For 8 crystals of space group Cmc2_1 that contain nitrogen, the lattice parameter b and minimum direct gap given here come from HSE06 calculations run in the unnamed plane-wave code.

```
crystal   b (Å)  minimum direct gap (eV)
HC2N3      4.47                    6.484
Zn2GaNO2   5.61                    2.602
TaZn2N3    5.76                    3.675
Ge2N2O     5.79                    4.532
Ga3PN2     5.87                    2.902
Mg2SbN3    5.89                    2.764
Ga3AsN2    5.94                    2.324
Ga3SbN2    6.09                    2.026
```

The minimum direct gap ranges from 2.026 eV for Ga3SbN2 to 6.484 eV for HC2N3. Where the lattice parameter b is larger, the minimum direct gap is mostly smaller.

The tendency does not hold for Ge2N2O and Zn2GaNO2. With a larger lattice parameter b (5.79 Å against 5.61 Å), Ge2N2O still has a larger minimum direct gap (4.532 eV against 2.602 eV). The mean minimum direct gap is 2.463 eV for the 4 crystals that contain gallium and 4.364 eV for all others. The series Ga3PN2 2.902 eV, Ga3AsN2 2.324 eV, Ga3SbN2 2.026 eV replaces one element by the next in its group, and the minimum direct gap decreases each time.